The table below collects the calculated mean nearest-neighbour distance and density of 13 crystals that contain iron, obtained with SevenNet-0 in SevenNet. The mean atomic mass in the table is not a result of the calculations but follows from the formula.

<table>
<tr><th>crystal</th><th>structure</th><th>mean atomic mass (u)</th><th>mean nearest-neighbour distance (Å)</th><th>density (g/cm³)</th></tr>
<tr><td>TiFeO3</td><td>R3c</td><td>30.34</td><td>1.92</td><td>4.64</td></tr>
<tr><td>Ca2NbFeO6</td><td>P4/mmm</td><td>32.49</td><td>2.11</td><td>4.24</td></tr>
<tr><td>FeNiB2</td><td>I-4m2</td><td>34.04</td><td>1.96</td><td>7.02</td></tr>
<tr><td>FeP4</td><td>C2/c</td><td>35.95</td><td>2.21</td><td>4.07</td></tr>
<tr><td>Ti3Fe5</td><td>Im-3m</td><td>52.85</td><td>2.54</td><td>6.99</td></tr>
<tr><td>FeMo2B2</td><td>P4/mbm</td><td>53.87</td><td>2.15</td><td>8.48</td></tr>
<tr><td>MnFe2</td><td>CdI2 type</td><td>55.54</td><td>2.43</td><td>8.19</td></tr>
<tr><td>Mn2Fe2CoNi3</td><td>P4mm</td><td>57.07</td><td>2.46</td><td>8.71</td></tr>
<tr><td>FeNi</td><td>Imma</td><td>57.27</td><td>2.52</td><td>8.40</td></tr>
<tr><td>MnFeCo3Ni3</td><td>P-4m2</td><td>57.96</td><td>2.47</td><td>8.79</td></tr>
<tr><td>Fe2CoPd</td><td>P-6m2</td><td>69.26</td><td>2.59</td><td>8.62</td></tr>
<tr><td>Fe2CoNiPt3Rh</td><td>Pmm2</td><td>114.68</td><td>2.60</td><td>14.25</td></tr>
<tr><td>FePt</td><td>R-3m</td><td>125.46</td><td>2.67</td><td>14.68</td></tr>
</table>

The mean nearest-neighbour distance ranges from 1.92 Å for TiFeO3 to 2.67 Å for FePt. A higher mean atomic mass is, for the most part, accompanied by a larger mean nearest-neighbour distance. For Mn2Fe2CoNi3, the mean atomic mass of 57.07 u exceeds the 52.85 u of Ti3Fe5, yet its mean nearest-neighbour distance is smaller, 2.46 Å against 2.54 Å, contrary to the trend.